Films that contain phosphorus: electron affinity, ionisation energy and minimum direct gap

Below are the electron affinity, ionisation energy and minimum direct gap of 17 films that contain phosphorus. They were calculated, not measured. The method was HSE06+D3(BJ), and the program was VASP 6.6.1. The calculations used structures relaxed earlier with PBEsol.

```
crystal,crystal structure,film,electron affinity (eV),ionisation energy (eV),minimum direct gap (eV)
BP(10-10),wurtzite,11.0 Å,4.163,5.4,2.309
AgP2(100),P2_1/c,11.3 Å,2.599,4.4,1.761
Al2PN(11-20),P3m1,6.9 Å,3.367,5.8,2.403
In3SbP2(100),I-4m2,4.3 Å,3.315,5.1,1.789
In3Sb2P(010),Imm2,6.7 Å,4.276,5.2,1.353
AlGa3As2P2(11-20),R3m,9.8 Å,4.187,5.7,1.984
In2B2SbP3(11-20),–,"7 Å, Sb at the surface",4.047,5.0,1.093
Al5Sb2P3(100),I-4m2,4.1 Å,3.487,5.4,1.925
Zn2Si2Sb2AsP(11-20),–,"8 Å, P at the surface",4.435,5.4,1.189
GaInAsP(11-20),P3m1,8.1 Å,3.476,5.6,2.191
Na3AlP2(001),Ibam,6.7 Å,2.825,4.4,1.681
AlTlAsP(11-20),P3m1,8.2 Å,3.937,5.5,1.672
AlGaSbP(11-20),P3m1,6.1 Å,4.413,5.4,1.427
AlGaPN(11-20),P3m1,5.2 Å,3.964,5.9,2.228
Al5As4P(100),Imm2,4.0 Å,3.501,6.2,2.735
GaInSbP(11-20),P3m1,8.4 Å,3.609,5.3,1.934
AlB3As2P2(010),Cm,3.4 Å,3.847,5.9,2.072
```

The table shows a tendency. A larger minimum direct gap usually comes with a higher ionisation energy. AgP2(100) does not fit this pattern when set beside Zn2Si2Sb2AsP(11-20). Its minimum direct gap is larger, 1.761 eV against 1.189 eV. Its ionisation energy is lower, 4.4 eV against 5.4 eV.

The minimum direct gap is almost equal for Na3AlP2(001) and AlTlAsP(11-20), at 1.681 eV and 1.672 eV. The ionisation energy is not. It is 4.4 eV for Na3AlP2(001) and 5.5 eV for AlTlAsP(11-20). The mean ionisation energy is 5.7 eV for the 6 crystals that contain arsenic. For the rest it is 5.2 eV.